Table of formation energy and degree of spin polarisation near the Fermi level for crystals that contain phosphorus

We calculated the formation energy and degree of spin polarisation near the Fermi level of 6 crystals that contain phosphorus with r2SCAN, using VASP. The results are listed below. The column for mean atomic mass comes from the formula, not from the calculations.

```json
[
  {"crystal": "MnPbPF", "structure": "P4/nmm", "mean atomic mass (u)": 78, "formation energy (eV/atom)": -1.0806, "degree of spin polarisation (%)": 13.4},
  {"crystal": "Cs2TiPCl", "structure": "P-6m2", "mean atomic mass (u)": 76, "formation energy (eV/atom)": -0.9818, "degree of spin polarisation (%)": 83.5},
  {"crystal": "MgCoPI", "structure": "Pmm2", "mean atomic mass (u)": 60, "formation energy (eV/atom)": -0.3560, "degree of spin polarisation (%)": 50.9},
  {"crystal": "SrMnPF", "structure": "P4/nmm", "mean atomic mass (u)": 48, "formation energy (eV/atom)": -2.1309, "degree of spin polarisation (%)": 25.9},
  {"crystal": "MnFeP", "structure": "P-62m", "mean atomic mass (u)": 47, "formation energy (eV/atom)": -0.5453, "degree of spin polarisation (%)": 17.4},
  {"crystal": "CaMnPF", "structure": "P4/nmm", "mean atomic mass (u)": 36, "formation energy (eV/atom)": -2.1015, "degree of spin polarisation (%)": 22.2}
]
```

The degree of spin polarisation near the Fermi level does not follow the formation energy in any clear way here. Of all entries, Cs2TiPCl has the highest degree of spin polarisation near the Fermi level (83.5 %) and MnPbPF the lowest degree of spin polarisation near the Fermi level (13.4 %).